## Results for crystals that contain strontium: Poisson's ratio and transverse speed of sound

For 8 crystals that contain strontium, the table gives the Poisson's ratio and transverse speed of sound as we calculate them with rigid-ion Morse, using LAMMPS 22 Jul 2025.

| crystal | structure | Poisson's ratio | transverse speed of sound (km/s) |
|---|---|---|---|
| Sr2ZrTiO6 | P4/m | 0.25 | 4.301 |
| Sr3Ti2SnO9 | P4/mmm | 0.25 | 4.186 |
| BaSrZrSnO6 | P4_2/mmc | 0.26 | 3.954 |
| Ba3SrZr4O12 | Im-3m | 0.26 | 4.138 |
| BaSrTi2O6 | Fm-3m | 0.27 | 4.063 |
| SrSc2TiO6 | Imm2 | 0.31 | 3.775 |
| SrCaO2 | Pnma | 0.32 | 2.802 |
| SrO | zinc blende | 0.45 | 1.196 |

Crystals with a higher transverse speed of sound mostly have a lower Poisson's ratio. The tendency does not hold for BaSrTi2O6 and BaSrZrSnO6. Although BaSrTi2O6 has the higher transverse speed of sound of the two, 4.063 km/s against 3.954 km/s, its Poisson's ratio of 0.27 is higher than the 0.26 of BaSrZrSnO6.

We split the table into the 4 crystals that contain titanium and the others. The mean transverse speed of sound is 4.081 km/s for the first group and 3.022 km/s for the second. Sr2ZrTiO6 has the highest transverse speed of sound in the table, 4.301 km/s, and SrO has the lowest transverse speed of sound, 1.196 km/s.